**How crystals of space group P3m1 compare in shear modulus and basal-plane product of resistivity and mean free path**

Each of the 11 crystals of space group P3m1 in this table has its shear modulus and basal-plane product of resistivity and mean free path from a PBEsol calculation run in VASP.

```
crystal   shear modulus (GPa)  basal-plane product of resistivity and mean free path (×10⁻¹⁶ Ω m²)
NbGaN2                   61.1                                                                 15.7
NbMo2CN2                215.3                                                                 12.2
TiTaMoP3                113.3                                                                 37.6
NbMoN                   105.0                                                                  7.9
HfTi2CN2                191.9                                                                  8.6
InAuPdSn                 23.5                                                                  8.2
MnFeNi                  142.5                                                                  4.3
Ta2VWC2                 140.0                                                                 13.1
NbW2CN2                 222.0                                                                 12.0
WMoN2                    77.3                                                                 10.7
ZrWC                     68.5                                                                 31.4
```

The largest basal-plane product of resistivity and mean free path in the table belongs to TiTaMoP3, at 37.6 ×10⁻¹⁶ Ω m², and the smallest basal-plane product of resistivity and mean free path to MnFeNi, at 4.3 ×10⁻¹⁶ Ω m². In this table, basal-plane product of resistivity and mean free path and shear modulus show no clear relation.